Crystals of four elements: band gap on the k-point mesh and maximum atomic spin moment

For 7 crystals of four elements, the table gives the band gap on the k-point mesh and maximum atomic spin moment that VASP yields at the r2SCAN level. The crystal structures stem from an earlier PBE+U relaxation. Gaps under 0.1 eV are given as zero. The formula alone fixes the mean atomic mass, so the calculations do not affect it.

| crystal | structure | gap on the k-point mesh (eV) | max. spin moment of an atom (μB) | mean atomic mass (u) |
|---|---|---|---|---|
| CsMnAsO4 | Pnma | 2.11 | 4.49 | 46.68 |
| V2MnCu2O8 | P-1 | 0.34 | 4.38 | 31.69 |
| Rb2NaFeF6 | Fm-3m | 2.82 | 4.28 | 36.38 |
| Li5Cr4CoO10 | R-3m | 1.59 | 2.88 | 23.08 |
| Na11Li3Co2O9 | P3 | 0.64 | 2.58 | 21.42 |
| LaV3B4O12 | R32 | 0.00 | 1.89 | 26.35 |
| NbVO2F3 | P-1 | 0.21 | 1.85 | 33.26 |

A larger band gap on the k-point mesh tends to go with a larger maximum atomic spin moment in this set. Li5Cr4CoO10 and V2MnCu2O8 run against this tendency: Li5Cr4CoO10 has the larger band gap on the k-point mesh of the two (1.59 eV against 0.34 eV), yet its maximum atomic spin moment, 2.88 μB, is smaller than that of V2MnCu2O8, 4.38 μB.